# Computed net spin moment per atom and work function of films with (111) faces

Calculations with PBE in SIESTA 5.4.2 gave the net spin moment per atom and work function of 10 films with (111) faces, which are listed in the table. The crystal structures had been relaxed with PBEsol before these calculations.

<table>
<tr><th>crystal</th><th>crystal structure</th><th>film</th><th>net moment per atom (μB)</th><th>work function (eV)</th></tr>
<tr><td>NbMnPt6(111)</td><td>–</td><td>9 Å, Nb at the surface</td><td>0.566</td><td>5.183</td></tr>
<tr><td>Ni3Cu(111)</td><td>Cu3Au type</td><td>10.1 Å</td><td>0.404</td><td>4.971</td></tr>
<tr><td>FePd3(111)</td><td>Cu3Au type</td><td>4.4 Å</td><td>1.026</td><td>4.955</td></tr>
<tr><td>Fe3Pt3Ge2(111)</td><td>–</td><td>8 Å, Pt at the surface</td><td>0.901</td><td>4.882</td></tr>
<tr><td>Co3Mo(111)</td><td>Cu3Au type</td><td>4.1 Å</td><td>0.539</td><td>4.759</td></tr>
<tr><td>Fe3Ni(111)</td><td>Cu3Au type</td><td>8.0 Å</td><td>2.086</td><td>4.680</td></tr>
<tr><td>Fe3Os3Ge2(111)</td><td>–</td><td>8 Å, Os at the surface</td><td>0.918</td><td>4.605</td></tr>
<tr><td>GaFe3(111)</td><td>Cu3Au type</td><td>8.3 Å</td><td>1.798</td><td>4.587</td></tr>
<tr><td>Fe3Ge(111)</td><td>–</td><td>8 Å, Fe at the surface</td><td>1.690</td><td>4.445</td></tr>
<tr><td>Fe(111)</td><td>bcc</td><td>7.2 Å</td><td>2.534</td><td>3.594</td></tr>
</table>

A larger work function tended to go with a smaller net spin moment per atom in this table. Not every pair followed it. FePd3(111) had a larger work function than Co3Mo(111) (4.955 eV against 4.759 eV), but a net spin moment per atom of 1.026 μB, which was larger than the 0.539 μB of Co3Mo(111). Of the crystals in the table, 7 contain iron. Their mean net spin moment per atom was 1.565 μB, against 0.503 μB for the others.